For 14 crystals that contain silicon we have calculated the formation energy and density with PBE, and the runs were done in the unnamed plane-wave code. The results are tabulated below. Unlike the other columns, the mean atomic mass is not a computed quantity but follows from the formula.

| crystal | mean atomic mass (u) | formation energy (eV/atom) | density (g/cm³) |
|---|---|---|---|
| Ni7Si4 (P-6m2) | 47.6 | -0.47 | 6.8 |
| HfTiSi4 (Amm2) | 56.4 | -0.56 | 6.1 |
| SiGe (Iba2) | 50.4 | 0.17 | 4.2 |
| PtIrRu3Si5 (P4mm) | 83.1 | -0.46 | 10.4 |
| PdPt3Si2Ge2 (Pm) | 111.6 | -0.54 | 11.5 |
| Sr3MgSi8 (R32) | 42.7 | -0.23 | 3.1 |
| SiGeO4 (P6_3) | 27.5 | -2.15 | 2.7 |
| Si3Ge3N8 (Cc) | 29.6 | -0.52 | 4.2 |
| TiPdSi2 (Pmc2_1) | 52.6 | -0.49 | 5.8 |
| Si5Ge3 (Cm) | 44.8 | 0.11 | 3.3 |
| Ti3Ni3SiGe2 (P-62m) | 54.8 | -0.71 | 6.6 |
| ZnSiO3 (Ibam) | 28.3 | -2.22 | 3.3 |
| V5Mn5Si6 (P31m) | 43.6 | -0.44 | 5.8 |
| FeCoSi4 (R-3m) | 37.9 | -0.36 | 4.9 |

For density, the extremes are PdPt3Si2Ge2 at 11.5 g/cm³ and SiGeO4 at 2.7 g/cm³, the former being the highest and the latter the lowest in the set. Where the density is higher, the mean atomic mass is mostly higher as well, though not in every case. It does not hold for V5Mn5Si6 against SiGe: density 5.8 g/cm³ against 4.2 g/cm³, but mean atomic mass 43.6 u against 50.4 u, so the mean atomic mass of V5Mn5Si6 is lower. Why is SiGe less dense than V5Mn5Si6 when its atoms are heavier? Its volume per atom is 20.0 Å³, against 12.5 Å³, and that more than cancels the extra mass. A further case: FeCoSi4 has a higher density than Si5Ge3 (4.9 g/cm³ as opposed to 3.3 g/cm³), and yet the mean atomic mass of FeCoSi4, 37.9 u, is lower than that of Si5Ge3, 44.8 u. The atoms of Si5Ge3 are heavier than those of FeCoSi4 but occupy 22.8 Å³ each against 12.9 Å³. The extra room is what makes Si5Ge3 the less dense crystal.